For 9 crystals with the rock-salt structure we ran WC calculations in Quantum ESPRESSO. The table shows the resulting transverse speed of sound and elastic constant C12. The mean atomic mass does not come out of the calculations but follows from the chemical formula.

| crystal | transverse speed of sound (km/s) | mean atomic mass (u) | C12 (GPa) |
|---|---|---|---|
| ScN | 6.2 | 29.5 | 106.37 |
| CsCl | 1.4 | 84.2 | 4.95 |
| YP | 3.7 | 59.9 | 27.52 |
| ScS | 4.0 | 38.5 | 30.19 |
| YN | 4.6 | 51.5 | 84.00 |
| GeSe | 2.9 | 75.8 | 8.17 |
| KCl | 2.2 | 37.3 | 5.77 |
| TaC | 3.9 | 96.5 | 134.96 |
| GaN | 4.6 | 41.9 | 167.45 |

Among these crystals, GaN has the highest elastic constant C12 (167.45 GPa) and CsCl the lowest (4.95 GPa). If you compare pairs of crystals, the one with the higher elastic constant C12 mostly also has the higher transverse speed of sound. Not every pair follows this. For TaC the elastic constant C12 is 134.96 GPa and the transverse speed of sound is 3.9 km/s. For YN they are 84.00 GPa and 4.6 km/s. So the higher elastic constant C12 here comes with the lower transverse speed of sound. The mean elastic constant C12 is 119.27 GPa for the 3 crystals that contain nitrogen and 35.26 GPa for all others.